### A comparison of surface energy and mean nearest-neighbour distance in films with (311) faces

For this report, 10 films with (311) faces were studied. Their surface energy and mean nearest-neighbour distance, as calculated with MACE-MPA-0 in MACE, are shown in the table.

```
crystal     crystal structure    film  surface energy (J/m²)  mean nearest-neighbour distance (Å)
Cu2O(311)               Pn-3m   7.6 Å                  0.933                                1.860
CoSi2(311)           fluorite   9.6 Å                  1.926                                2.301
NiSi2(311)           fluorite  14.6 Å                  1.358                                2.321
Ni(311)                   fcc   9.4 Å                  3.178                                2.411
Co(311)                   fcc  10.4 Å                  2.659                                2.420
Al2Pt(311)       antifluorite  10.7 Å                  1.504                                2.505
VIr3(311)          Cu3Au type   4.6 Å                  2.910                                2.546
InPt3(311)         Cu3Au type   4.8 Å                  1.493                                2.673
Pt(311)                   fcc   7.1 Å                  1.914                                2.702
Au(311)                   fcc  12.5 Å                  0.861                                2.861
```

Comparing the mean nearest-neighbour distance with the surface energy does not show a clear pattern in this table. Au(311) has the largest mean nearest-neighbour distance in the table (2.861 Å), while the smallest mean nearest-neighbour distance belongs to Cu2O(311) (1.860 Å).